Crystals of space group P4_2/mnm: lattice parameter a, refractive index at 589 nm and refractive index at 193 nm

Using VASP 6.6.1 and r2SCAN, the lattice parameter a, refractive index at 589 nm and refractive index at 193 nm were calculated for 7 crystals of space group P4_2/mnm. The results are tabulated below.

| crystal | a (Å) | refractive index at 589 nm | refractive index at 193 nm |
|---|---|---|---|
| BeS | 5.91 | 2.312 | 3.98 |
| Ta2PdO6 | 4.81 | 2.506 | 1.89 |
| LiO | 4.70 | 1.621 | 1.88 |
| Ta2ZnO6 | 4.75 | 2.372 | 1.86 |
| BeO | 4.61 | 1.671 | 1.80 |
| In3Os | 7.04 | 4.624 | 1.02 |
| In3Fe | 6.83 | 5.251 | 0.62 |

The highest refractive index at 589 nm in the table belongs to In3Fe (5.251), and the lowest to LiO (1.621). The lattice parameters a and refractive indices at 589 nm broadly follow each other: where the lattice parameter a is larger, the refractive index at 589 nm is mostly higher too.

A case that does not fit is the comparison of BeS (lattice parameter a 5.91 Å, refractive index at 589 nm 2.312) with Ta2PdO6 (lattice parameter a 4.81 Å, refractive index at 589 nm 2.506), where the larger lattice parameter a is accompanied by a lower refractive index at 589 nm. A mean refractive index at 589 nm of 2.042 is found for the 4 crystals that contain oxygen, against 4.062 for all other entries.